# Elastic constant C12, minimum optical phonon frequency and elastic constant C33 of crystals that contain selenium

The table lists the elastic constant C12, minimum optical phonon frequency and elastic constant C33 of 11 crystals that contain selenium, calculated with SevenNet-l3i5 in SevenNet 0.13.0.

```
crystal      structure  C12 (GPa)  min. optical phonon at Γ (cm⁻¹)  C33 (GPa)
Li2TaNbSe6          R3       22.9                             46.0         68
Hg3SeS2           P3m1       40.2                             15.9         72
VPbSeO2         P4/mmm      163.9                           −446.1         44
Mg3Ag2P2Se      P4/mmm       53.0                            −48.9        104
Zn2TeSe           P3m1       41.2                             46.9         95
MgCd3Se3S          R3m       36.4                             30.3         75
K5LiSe3          P-62m       26.6                             27.3         42
Mg2Mn2Te3Se       P3m1       62.6                             17.3         73
Zn4TeSeS2         P3m1       46.0                             31.0        104
CdSe          wurtzite       38.5                             33.8         73
GaInSe3           R-3c       65.9                            −79.9         46
```

The minimum optical phonon frequency ranges from −446.1 cm⁻¹ for VPbSeO2 up to 46.9 cm⁻¹ for Zn2TeSe. In general, where the elastic constant C12 is higher, the minimum optical phonon frequency is lower. Zn2TeSe and K5LiSe3 go the other way. Zn2TeSe has the higher elastic constant C12, 41.2 GPa against 26.6 GPa, and still its minimum optical phonon frequency is higher, 46.9 cm⁻¹ against 27.3 cm⁻¹.

Negative numbers in the frequency column mark imaginary phonon modes, and an imaginary mode indicates that this form of the structure is not stable. Calculations like these leave open whether every listed crystal can be made, and some exist only on paper.